Listed below are 18 point defects in crystals that contain oxygen with their maximum gap near the Fermi level and defect formation energy, all calculated with PBEsol in Quantum ESPRESSO.

| crystal | crystal structure | defect | max. gap near the Fermi level (eV) | defect formation energy (eV) |
|---|---|---|---|---|
| Sr3VMnO8 | R3m | O vacancy (site 3 of 4), cell of 25 atoms | 1.0 | 4.537 |
| NaLiTa2O6 | R3 | Li-on-Na antisite, cell of 40 atoms | 3.4 | -0.219 |
| HfSnO4 | Cmmm | Sn vacancy, +3% biaxial strain in the (001) plane, cell of 23 atoms | 2.5 | 11.985 |
| Ga3InO6 | R3 | In interstitial, cell of 41 atoms | 1.4 | 6.499 |
| ZnGa2O4 | spinel | Zn-on-Ga antisite, cell of 28 atoms | 2.0 | 2.965 |
| MgZn2CdO4 | P3m1 | Cd interstitial, cell of 33 atoms | 0.3 | 2.903 |
| ScGa2InO6 | P-3m1 | Sc-on-Ga antisite, cell of 30 atoms | 2.5 | -3.798 |
| ZrTi2Pb3O9 | Pmm2 | O vacancy (site 2 of 6), cell of 29 atoms | 0.8 | 5.082 |
| Ba2ZnWO6 | Fm-3m | W-on-Zn antisite, cell of 40 atoms | 1.9 | 1.045 |
| Na3SbO3 | I-43m | Li interstitial, cell of 29 atoms | 2.4 | 0.831 |
| Sc2AlGaO6 | R3 | Al-on-Sc antisite (site 2 of 2), cell of 40 atoms | 4.3 | 1.627 |
| LaYSc2O6 | R3 | Sc vacancy (site 1 of 2), cell of 29 atoms | 3.7 | 11.330 |
| HfTiO4 | P2_12_12 | Hf vacancy, cell of 23 atoms | 2.6 | 16.962 |
| Zr3HfO8 | I-42m | Zr interstitial, cell of 25 atoms | 1.8 | 2.499 |
| CaMgO2 | R-3m | O interstitial, cell of 29 atoms | 4.2 | 1.621 |
| Si2N2O | Cmc2_1 | O vacancy, cell of 29 atoms | 4.3 | 5.611 |
| ZnAlGaO4 | R3m | Ga-on-Zn antisite, cell of 28 atoms | 2.0 | 0.270 |
| Mg2SiO4 | spinel | O vacancy, cell of 27 atoms | 2.5 | 6.358 |

Mean maximum gap near the Fermi level: 3.5 eV for the 3 crystals that contain scandium, 2.2 eV for the others. Between maximum gap near the Fermi level and defect formation energy, the table shows no evident link. The defects are neutral, and their energies are for atoms exchanged with the pure elements.